# Computed density and volume per atom for crystals that contain copper

The table below lists the density and volume per atom of 13 crystals that contain copper, as calculated with PBE in GPAW 26.7.0.

| crystal | structure | density (g/cm³) | volume per atom (Å³) |
|---|---|---|---|
| CuRu | P4/mmm | 10.398 | 13.1 |
| AlCu2Pt | R-3m | 10.777 | 13.5 |
| Sr2CuCBr | P4/mmm | 4.662 | 23.6 |
| ZnCuO2 | P4/mmm | 6.767 | 9.9 |
| FeCoCuPb | F-43m | 10.842 | 14.8 |
| CuAuO | Cmme | 9.599 | 15.9 |
| AlCuO2 | I-42d | 4.461 | 11.4 |
| LiCu2P2 | I4/mmm | 4.453 | 14.6 |
| CuSn2 | I4/mmm | 7.557 | 22.0 |
| GaTlCu2S4 | I-4 | 5.187 | 21.2 |
| RbCuF3 | cubic perovskite | 4.830 | 14.2 |
| CoCu | P3m1 | 8.840 | 11.5 |
| Cu2AgSn | Heusler | 9.030 | 16.3 |

The highest density in the table was that of FeCoCuPb (10.842 g/cm³), and the lowest was that of LiCu2P2 (4.453 g/cm³). The volume per atom and the density did not appear to be related in any clear way for these crystals. I used the relation that density equals the mean atomic mass over the volume per atom. In units of u and Å³ this ratio was converted to g/cm³ with a factor of 1.6605. Although their volume per atom was almost identical, 11.4 Å³ for AlCuO2 and 11.5 Å³ for CoCu, the two differed clearly in density, with 4.461 g/cm³ against 8.840 g/cm³.